## Table of minimum optical phonon frequency and density of states at the Fermi level for crystals that contain niobium

Table below has 7 crystals that contain niobium. Columns: minimum optical phonon frequency and density of states at the Fermi level. All values calculated with PBE+D3(BJ) in the unnamed code.

| crystal | structure | min. optical phonon at Γ (cm⁻¹) | DOS at the Fermi level (states/eV per atom) |
|---|---|---|---|
| NbTe2 | CdI2 type | 112.4 | 0.7 |
| NbTe2 | P6_3/mmc | 31.8 | 1.1 |
| NbMoS4 | P-6m2 | 29.9 | 0.4 |
| NbWSeS3 | P3m1 | 27.8 | 0.4 |
| NbWTe2S2 | P3m1 | 26.1 | 0.8 |
| NbSeS | P6_3mc | 18.9 | 1.0 |
| NbPtS4 | P2/m | -151.9 | 0.7 |

Average density of states at the Fermi level: 0.9 states/eV per atom over the 3 crystals that contain tellurium, 0.6 states/eV per atom over all others. Checked minimum optical phonon frequency against density of states at the Fermi level. No clear relation in this set.

In the phonon table, a negative frequency stands for an imaginary one. Such a mode means the structure is unstable as given.